The table below lists the defect formation energy, outward shift of the neighbours and maximum shift of a host atom of 8 selenium vacancies in crystals that contain selenium, all calculated with PET-MAD-S 1.6+D3(BJ) in UPET.

| crystal | crystal structure | defect | defect formation energy (eV) | mean outward shift of neighbours (Å) | max. shift of a host atom (Å) |
|---|---|---|---|---|---|
| InSe | R3m | Se vacancy (site 2 of 2), cell of 27 atoms | 1.38 | −0.37 | 0.403 |
| In2TeSe | P3m1 | Se vacancy (site 2 of 2), cell of 31 atoms | 3.07 | −0.28 | 0.281 |
| Ga4Se3S | P3m1 | Se vacancy (site 1 of 3), cell of 31 atoms | 3.32 | −0.28 | 0.285 |
| W2Se3S | Pmn2_1 | Se vacancy (site 2 of 3), cell of 23 atoms | 3.33 | −0.09 | 0.208 |
| InSb3Se6 | R3m | Se vacancy (site 6 of 6), cell of 29 atoms | 1.96 | −0.07 | 0.493 |
| Bi4Te3Se3 | R3m | Se vacancy (site 1 of 3), cell of 29 atoms | 2.24 | −0.05 | 0.097 |
| W3MoSe7S | P3m1 | Se vacancy (site 7 of 7), cell of 35 atoms | 3.44 | −0.02 | 0.051 |
| GeSn2Se6 | C2/m | Se vacancy (next to 2 Ge and 1 Sn), cell of 26 atoms | 0.81 | 0.29 | 0.314 |

- In most cases, a crystal with a higher defect formation energy has a smaller maximum shift of a host atom.
- The Se vacancy in Ga4Se3S and the Se vacancy in Bi4Te3Se3 run against this tendency: the defect formation energy of the Se vacancy in Ga4Se3S is higher (3.32 eV against 2.24 eV), yet its maximum shift of a host atom is larger (0.285 Å against 0.097 Å).
- Taken on their own, the 3 crystals that contain indium give a mean maximum shift of a host atom of 0.392 Å, against 0.191 Å for the rest.

In what follows, defects are neutral, and each energy assumes that atoms are exchanged with the pure elements.